For 12 crystals that contain bismuth, band gap and formation energy were calculated with optPBE-vdW, using VASP 6.6.1.

| crystal | band gap (eV) | formation energy (eV/atom) |
|---|---|---|
| ScGe2BiTe5 (R3m) | 0.152 | -0.44 |
| La2BiN (P4/nmm) | 0.000 | -1.37 |
| NbBiO4 (P2/c) | 2.299 | -2.36 |
| TaNbBi2O8 (P2) | 2.410 | -2.40 |
| AgBi3As2Te2 (P-4m2) | 0.000 | 0.10 |
| ScGe2BiTe5 (P3m1) | 0.685 | -0.44 |
| La2BiTe (I4_1/amd) | 0.000 | -1.38 |
| Sr2ScBiO6 (R-3) | 1.862 | -2.67 |
| ZnInBiTe (R3m) | 0.000 | -0.16 |
| ScGe2BiSe5 (R3m) | 0.213 | -0.68 |
| TaBiO4 (P2/c) | 2.739 | -2.44 |
| ScGe2BiS5 (R3m) | 0.190 | -0.83 |

A lower formation energy is mostly found in crystals whose band gap is larger. An exception: ScGe2BiTe5 (P3m1) has a larger band gap than La2BiTe (0.685 eV against 0.000 eV), while its formation energy is higher (-0.44 eV/atom against -1.38 eV/atom). The highest formation energy belongs to AgBi3As2Te2 (0.10 eV/atom), the lowest to Sr2ScBiO6 (-2.67 eV/atom). In the series ScGe2BiS5 -0.83 eV/atom, ScGe2BiSe5 -0.68 eV/atom, ScGe2BiTe5 (R3m) -0.44 eV/atom, one element moves down its group and the formation energy rises at each step. Among the 4 crystals that contain oxygen, the mean formation energy is -2.47 eV/atom. Among the others it is -0.65 eV/atom.